## Results for crystals that contain tin: transverse speed of sound and heat capacity at 300 K

For this part of the work we calculated the transverse speed of sound and heat capacity at 300 K of 11 crystals that contain tin, using PET-OMAD-S as implemented in UPET 0.3.1, and the results are collected in the table below.

| crystal | structure | transverse speed of sound (km/s) | isobaric heat capacity at 300 K (J/(K·mol of atoms)) |
|---|---|---|---|
| SnPbSe2 | R-3m | 1.7 | 26.0 |
| SnTe | rock salt | 1.8 | 25.2 |
| Cd3SnSe4 | P4/mmm | 2.0 | 25.2 |
| Ta6SnSb | Pm-3 | 2.3 | 24.4 |
| ScCuSn | half-Heusler | 2.9 | 24.0 |
| HfTiNi2Sn2 | P-4m2 | 2.8 | 23.7 |
| Hf4Ni4Ge3Sn | P-43m | 2.6 | 23.7 |
| HfTi3Ni4Sn4 | P-43m | 2.9 | 23.5 |
| BeSnAs2 | I-42d | 2.6 | 21.9 |
| SrGaSnH | P3m1 | 2.3 | 20.5 |
| Si2SnPbO8 | Cmmm | 3.9 | 17.7 |

Looking across the table, the transverse speed of sound and the heat capacity at 300 K mostly move in opposite directions, so that a higher transverse speed of sound usually comes with a lower heat capacity at 300 K. This tendency does not hold everywhere. ScCuSn has a higher transverse speed of sound than SrGaSnH (2.9 km/s against 2.3 km/s), yet its heat capacity at 300 K of 24.0 J/(K·mol of atoms) is higher than the 20.5 J/(K·mol of atoms) of SrGaSnH. The highest transverse speed of sound in the table belongs to Si2SnPbO8 (3.9 km/s), and the lowest to SnPbSe2 (1.7 km/s).